The table lists the density and mean nearest-neighbour distance of 6 crystals that contain carbon, as calculated with HSE06+D3(BJ) in VASP. Mean atomic masses are obtained from the formulas alone and were not calculated.

| crystal | structure | mean atomic mass (u) | density (g/cm³) | mean nearest-neighbour distance (Å) |
|---|---|---|---|---|
| H4C8N | P-1 | 8.8 | 1.435 | 1.17 |
| AgCSN | P2_1/m | 41.5 | 3.792 | 1.61 |
| AgCNO | P2_1/m | 37.5 | 4.203 | 1.42 |
| CS2 | rutile | 25.4 | 1.599 | 1.54 |
| Se2C | rutile | 56.7 | 3.215 | 1.68 |
| H4C5 | P2_1/c | 7.1 | 1.285 | 1.12 |

The mean atomic mass is mostly higher where the density is higher. This tendency is not followed by AgCNO and Se2C. Although AgCNO has the higher density (4.203 g/cm³ against 3.215 g/cm³), its mean atomic mass is lower (37.5 u against 56.7 u). That Se2C is less dense than AgCNO in spite of its heavier atoms is due to the space those atoms occupy. The volume per atom is 29.256 Å³, compared with 14.805 Å³ for AgCNO, and since density is the mean atomic mass divided by the volume per atom, this is sufficient to make Se2C the less dense crystal. The density ranges from 1.285 g/cm³ for H4C5 to 4.203 g/cm³ for AgCNO.